## The Young's modulus, minimum optical phonon frequency and elastic constant C33 of crystals that contain zinc, calculated

For 16 crystals that contain zinc, the table shows Young's modulus, minimum optical phonon frequency and elastic constant C33. These are results of PET-OMat-S+D3(BJ) calculations run in UPET.

| crystal | Young's modulus (GPa) | min. optical phonon at Γ (cm⁻¹) | C33 (GPa) |
|---|---|---|---|
| ZnPbI4 (P3m1) | 14 | 15.56 | 22.6 |
| ZnCdNCl (P3m1) | 22 | 30.54 | 64.1 |
| Zn2HgTe2Se (I-4m2) | 52 | 24.27 | 65.7 |
| ZnSnS3 (P3m1) | 40 | 30.04 | 33.1 |
| ZnSnS3 (R-3) | 47 | 64.24 | 37.5 |
| ZnCd6S7 (I-4m2) | 49 | 33.00 | 74.9 |
| Zn2SeS (P-4m2) | 80 | 75.46 | 93.6 |
| MgZnSe2 (P3m1) | 52 | 49.74 | 96.5 |
| ZnSiN2 (R-3m) | 252 | 101.83 | 476.3 |
| Zn3HgSeS3 (R3m) | 68 | 42.26 | 116.8 |
| Zn5Te3S2 (R3m) | 63 | 28.98 | 105.9 |
| ZrZnI6 (R3) | 20 | 26.54 | 23.3 |
| ZnBe3Te2S2 (R3m) | 106 | 54.80 | 154.8 |
| Zn5Te3Se2 (I-4m2) | 61 | 40.93 | 70.5 |
| Cs2SrZnBr6 (I4/m) | 20 | 22.31 | 35.7 |
| ZnHg2S3 (I-4m2) | 52 | 20.55 | 79.3 |

The elastic constant C33 and the Young's modulus broadly rise together in this table. ZnCd6S7 and Zn2HgTe2Se are an exception. The elastic constant C33 of ZnCd6S7, 74.9 GPa, exceeds that of Zn2HgTe2Se, 65.7 GPa, yet the Young's modulus of ZnCd6S7 is lower: 49 GPa against 52 GPa. ZnSiN2 has the highest Young's modulus in the table, at 252 GPa, and ZnPbI4 the lowest, at 14 GPa.